## Maximum atomic spin moment, formation energy, band gap and mean nearest-neighbour distance of crystals of space group P6_3/m

For 6 crystals of space group P6_3/m, maximum atomic spin moment, formation energy, band gap and mean nearest-neighbour distance were calculated with PBE, using VASP 6.6.1.

| crystal | max. spin moment of an atom (μB) | formation energy (eV/atom) | band gap (eV) | mean nearest-neighbour distance (Å) |
|---|---|---|---|---|
| TlFe3S3 | 2.0 | −0.38 | 0.0 | 2.43 |
| TlFe3Se3 | 2.0 | −0.29 | 0.0 | 2.57 |
| TlFe3Te3 | 2.2 | −0.13 | 0.0 | 2.71 |
| DyH3O3 | 4.9 | −1.88 | 0.4 | 1.18 |
| GdCl3 | 6.8 | −2.28 | 2.1 | 2.81 |
| GdH3O3 | 6.8 | −1.92 | 3.3 | 1.19 |

A larger band gap is mostly found in crystals whose maximum atomic spin moment is larger. The 3 crystals that contain thallium have a mean band gap of 0.0 eV, the others one of 1.9 eV.